## Computed outward shift of the neighbours, maximum shift of a host atom and maximum gap near the Fermi level of point defects in crystals that contain selenium

We calculated the outward shift of the neighbours, maximum shift of a host atom and maximum gap near the Fermi level of 11 point defects in crystals that contain selenium with PBEsol, using the unnamed code, and collected the results in the table below.

```
crystal      crystal structure                                                defect  mean outward shift of neighbours (Å)  max. shift of a host atom (Å)  max. gap near the Fermi level (eV)
InCuSiSe4                  I-4                          Si vacancy, cell of 34 atoms                                  -0.5                            0.8                                0.92
Cd4HgTe4Se                Imm2  Cd vacancy (next to 1 Se and 3 Te), cell of 29 atoms                                  -0.3                            0.3                                0.35
Zn5Be2Se3S4                R3m            Zn vacancy (site 4 of 5), cell of 55 atoms                                  -0.2                            0.2                                1.86
Cd3HgTe2SeS                 Cm                          Se vacancy, cell of 31 atoms                                  -0.2                            2.0                                0.66
ZnSe                       R3m            Se vacancy (site 4 of 4), cell of 31 atoms                                  -0.1                            0.8                                1.46
MgZn3Se2S2                P3m1                   Zn-on-Mg antisite, cell of 32 atoms                                  -0.1                            0.1                                1.43
W4SeS7                       –      S vacancy (site 2 of 3), sheet, cell of 35 atoms                                   0.0                            0.1                                1.37
Zn3Hg2Se5                 Imm2     Hg-on-Se antisite (site 2 of 3), cell of 30 atoms                                   0.0                            0.7                                0.37
GeSnSeS                    R3m                          Sn vacancy, cell of 27 atoms                                   0.1                            0.2                                0.21
Cd6SeS5                   P3m1      Se-on-S antisite (site 5 of 5), cell of 36 atoms                                   0.1                            0.1                                0.73
Na2SeO4                   Fddd                   Na-on-Se antisite, cell of 28 atoms                                   0.4                            0.6                                2.40
```

The maximum gap near the Fermi level ranged from 0.21 eV for the Sn vacancy in GeSnSeS to 2.40 eV for the Na-on-Se antisite in Na2SeO4. The values gave no indication of a clear link between the outward shift of the neighbours and the maximum gap near the Fermi level. A mean maximum gap near the Fermi level of 0.46 eV was found for the 3 crystals that contain mercury, and one of 1.30 eV for the rest.